## Computed density of states near the Fermi level and Fermi velocity for crystals of space group I4/mmm

I calculated the density of states near the Fermi level and Fermi velocity of 7 crystals of space group I4/mmm with AM05 in Quantum ESPRESSO, and the table below lists the results. The crystal structures had been relaxed with PBEsol before these calculations. I took the mean atomic mass from the formula, not from the calculations.

<table>
<tr><th>crystal</th><th>DOS within 0.2 eV of the Fermi level (states/eV per atom)</th><th>mean Fermi velocity (×10⁵ m/s)</th><th>mean atomic mass (u)</th></tr>
<tr><td>Pt2Si</td><td>0.247</td><td>10.55</td><td>139.4</td></tr>
<tr><td>Au3Sn</td><td>0.248</td><td>9.01</td><td>177.4</td></tr>
<tr><td>TaPd3</td><td>0.351</td><td>5.37</td><td>125.1</td></tr>
<tr><td>In3Sn</td><td>0.425</td><td>12.01</td><td>115.8</td></tr>
<tr><td>RbBr3</td><td>1.125</td><td>3.17</td><td>81.3</td></tr>
<tr><td>CuPd3</td><td>1.279</td><td>2.42</td><td>95.7</td></tr>
<tr><td>AgPd3</td><td>1.292</td><td>2.49</td><td>106.8</td></tr>
</table>

I get the lowest Fermi velocity for CuPd3 (2.42 ×10⁵ m/s) and the highest Fermi velocity for In3Sn (12.01 ×10⁵ m/s). Crystals with a higher density of states near the Fermi level mostly have a lower Fermi velocity, though not in every case. One exception is In3Sn: its density of states near the Fermi level is higher than that of Au3Sn (0.425 states/eV per atom against 0.248 states/eV per atom), yet its Fermi velocity is higher (12.01 ×10⁵ m/s against 9.01 ×10⁵ m/s). Averaged over the 3 crystals that contain palladium, the Fermi velocity is 3.43 ×10⁵ m/s. For the rest it is 8.69 ×10⁵ m/s.